Crystals of two elements: volume per atom and density

We calculate the volume per atom and density of 10 crystals of two elements with PBEsol+rVV10, running Quantum ESPRESSO 7.5, and collect the results in this table. The calculations do not produce the mean atomic mass. We compute it from the formula.

```
crystal             mean atomic mass (u)  volume per atom (Å³)  density (g/cm³)
MnNi3 (Cu3Au type)                  57.8                  10.4             9.20
NiPt (P4/mmm)                      126.9                  12.5            16.84
MnPt3 (Cu3Au type)                 160.0                  14.1            18.84
PdPt (R-3m)                        150.8                  14.3            17.44
TiMo (Cmmm)                         71.9                  15.1             7.91
WMo (Cmmm)                         139.9                  15.3            15.18
AgAu (WC type)                     152.4                  16.2            15.62
TiAs (NiAs type)                    61.4                  16.8             6.08
MgS (rock salt)                     28.2                  17.0             2.75
MgS (zinc blende)                   28.2                  22.1             2.12
```

The table's largest volume per atom belongs to MgS (zinc blende) (22.1 Å³), its smallest to MnNi3 (10.4 Å³). As a rule, though not without exceptions, the volume per atom is smaller where the density is higher. The tendency does not hold for PdPt and MnNi3. Although PdPt has a higher density (17.44 g/cm³, against 9.20 g/cm³ for MnNi3), its volume per atom of 14.3 Å³ is larger than the 10.4 Å³ of MnNi3. PdPt is denser than MnNi3 despite taking more volume per atom. The reason is the mean atomic mass, 150.8 u for PdPt against 57.8 u for MnNi3. One more exception comes from AgAu and TiMo. Although AgAu has the higher density, 15.62 g/cm³ compared with 7.91 g/cm³, its volume per atom of 16.2 Å³ is larger than the 15.1 Å³ of TiMo. Density equals mean atomic mass over volume per atom. The volume per atom is larger for AgAu, but its mean atomic mass of 152.4 u exceeds the 71.9 u of TiMo, so AgAu has the higher density.